Crystals of space group P-6m2: elastic constant C33, density and formation energy

This memo reports elastic constant C33, density and formation energy for 10 crystals of space group P-6m2. All values come from PET-OMat-S calculations in UPET 0.3.1.

| crystal | C33 (GPa) | density (g/cm³) | formation energy (eV/atom) |
|---|---|---|---|
| CoNi2Cu | 334.80 | 9.0 | 0.016 |
| Mn6PtIr | 298.52 | 12.7 | -0.199 |
| ScVAlC | 204.70 | 3.9 | -0.474 |
| Sr2AgPtAs2 | 70.41 | 7.0 | -0.884 |
| V3Pt2Re3 | 419.67 | 15.7 | -0.244 |
| Co3Ag | 244.15 | 9.3 | 0.246 |
| Ag2AuSn | 129.48 | 11.0 | 0.041 |
| W5MoN6 | 563.64 | 14.7 | -0.245 |
| Ba2CuAuAs2 | 76.53 | 7.0 | -0.823 |
| Co2NiSiGe | 300.75 | 7.4 | -0.269 |

- At 563.64 GPa, the elastic constant C33 of W5MoN6 is the highest in the set. Sr2AgPtAs2 has the lowest, 70.41 GPa.
- The elastic constant C33 and the density mostly increase together across the table.
- One exception is Co2NiSiGe compared with Ag2AuSn. Its elastic constant C33 is higher (300.75 GPa against 129.48 GPa), while its density is lower (7.4 g/cm³ against 11.0 g/cm³).
- Crystals that contain silver, 3 in all, average 148.01 GPa in elastic constant C33, against 314.09 GPa for the remainder.
- With an elastic constant C33 of 298.52 GPa for Mn6PtIr and 300.75 GPa for Co2NiSiGe, the two match closely, yet their densities differ clearly: 12.7 g/cm³ against 7.4 g/cm³.